Computed shear modulus, volume per atom and density of crystals of space group Ima2

This table covers 10 crystals of space group Ima2. For each crystal it gives shear modulus, volume per atom and density, as calculated with MACE-MPA-0 in MACE.

```json
[
  {"crystal": "CoNiB", "shear modulus (GPa)": 108.04, "volume per atom (Å³)": 8.726, "density (g/cm³)": 8.1},
  {"crystal": "TaNbSi", "shear modulus (GPa)": 106.93, "volume per atom (Å³)": 16.230, "density (g/cm³)": 10.3},
  {"crystal": "TiTaSi", "shear modulus (GPa)": 94.26, "volume per atom (Å³)": 15.844, "density (g/cm³)": 9.0},
  {"crystal": "HfTaSi", "shear modulus (GPa)": 93.33, "volume per atom (Å³)": 17.363, "density (g/cm³)": 12.4},
  {"crystal": "ZrTaSi", "shear modulus (GPa)": 87.53, "volume per atom (Å³)": 17.744, "density (g/cm³)": 9.4},
  {"crystal": "Al2PN", "shear modulus (GPa)": 51.08, "volume per atom (Å³)": 15.040, "density (g/cm³)": 2.7},
  {"crystal": "GaTlAsP", "shear modulus (GPa)": 20.21, "volume per atom (Å³)": 25.647, "density (g/cm³)": 6.2},
  {"crystal": "BaSrI2O", "shear modulus (GPa)": 9.11, "volume per atom (Å³)": 35.159, "density (g/cm³)": 4.7},
  {"crystal": "Cs2SiAsP", "shear modulus (GPa)": 6.19, "volume per atom (Å³)": 34.352, "density (g/cm³)": 3.9},
  {"crystal": "K2MnPI", "shear modulus (GPa)": 6.04, "volume per atom (Å³)": 33.209, "density (g/cm³)": 2.9}
]
```

Crystals with a larger volume per atom mostly have a lower shear modulus. The rule has exceptions. Compare TaNbSi with Al2PN. The volume per atom of TaNbSi is larger: 16.230 Å³ against 15.040 Å³. The shear modulus of TaNbSi is higher: 106.93 GPa against 51.08 GPa.